Crystals of three elements: maximum atomic spin moment and formation energy

Data: maximum atomic spin moment and formation energy of 12 crystals of three elements, each value calculated in VASP 6.6.1 with PBE.

| crystal | max. spin moment of an atom (μB) | formation energy (eV/atom) |
|---|---|---|
| MnFePt (I4mm) | 3.1 | −0.09 |
| Lu2InCo2 (P4/mbm) | 0.5 | −0.32 |
| MnZn2Cu (P4/mmm) | 2.8 | −0.02 |
| La3Ni3P7 (Amm2) | 0.0 | −0.91 |
| MnAgSi (half-Heusler) | 3.9 | 0.37 |
| LaNiCu12 (Fm-3c) | 0.0 | −0.10 |
| Al13Co4Si4 (F-43m) | 0.0 | −0.22 |
| Cr3Al2B (P4_132) | 0.1 | −0.08 |
| Mn7Zn5B3 (Pmma) | 2.7 | −0.07 |
| MnMoPb4 (P6_222) | 3.4 | 0.34 |
| MnCu2P (I4_1/amd) | 3.0 | −0.20 |
| Ta6Co16Ge7 (Fm-3m) | 0.0 | −0.31 |

Of the crystals in the table, 6 contain manganese. Their mean maximum atomic spin moment is 3.1 μB, against 0.1 μB for the remaining ones. Crystals with a higher formation energy mostly have a larger maximum atomic spin moment as well. An exception: LaNiCu12, with a higher formation energy than Lu2InCo2 (−0.10 eV/atom against −0.32 eV/atom), has a maximum atomic spin moment of 0.0 μB, which is smaller than the 0.5 μB of Lu2InCo2.